Calculated values of formation energy and minimum direct gap for crystals of four elements

The table lists the formation energy and minimum direct gap of 14 crystals of four elements, which we calculate with r2SCAN in VASP 6.6.1.

```
crystal     structure  formation energy (eV/atom)  minimum direct gap (eV)
AlGa3Sb3P        Pmm2                       -0.28                      0.5
ZnGaInTe4         I-4                       -0.48                      1.4
AlGa3In2N6       P31m                       -0.63                      1.7
ScAlBiN3         P3m1                       -0.72                      1.7
LiScTeS          Pmm2                       -1.53                      0.4
LaBiTe2O       P4/nmm                       -1.75                      0.9
Ba2ScNbS6       Fm-3m                       -1.93                      0.3
Mg2CdWO6         Imm2                       -2.19                      2.2
Sr2TaInO6        I4/m                       -3.00                      4.8
TaVAl2O8           P2                       -3.04                      2.2
ZrHfSi2O8        C222                       -3.17                      4.1
CaTiAl2O6         R32                       -3.20                      2.5
ZrHf2SiO8        Cmmm                       -3.50                      3.2
La2YSc3O9        P3m1                       -3.66                      3.6
```

- Crystals with a higher formation energy mostly have a smaller minimum direct gap.
- The tendency does not hold for ZnGaInTe4 and Ba2ScNbS6. Although ZnGaInTe4 has the higher formation energy of the two, -0.48 eV/atom against -1.93 eV/atom, its minimum direct gap of 1.4 eV is larger than the 0.3 eV of Ba2ScNbS6.
- The minimum direct gap ranges from 0.3 eV for Ba2ScNbS6 to 4.8 eV for Sr2TaInO6.
- With almost equal formation energy, -3.00 eV/atom for Sr2TaInO6 and -3.04 eV/atom for TaVAl2O8, the two crystals still differ clearly in minimum direct gap (4.8 eV and 2.2 eV).

Calculations of this kind do not show whether all of these crystals can be made, and some exist only on paper.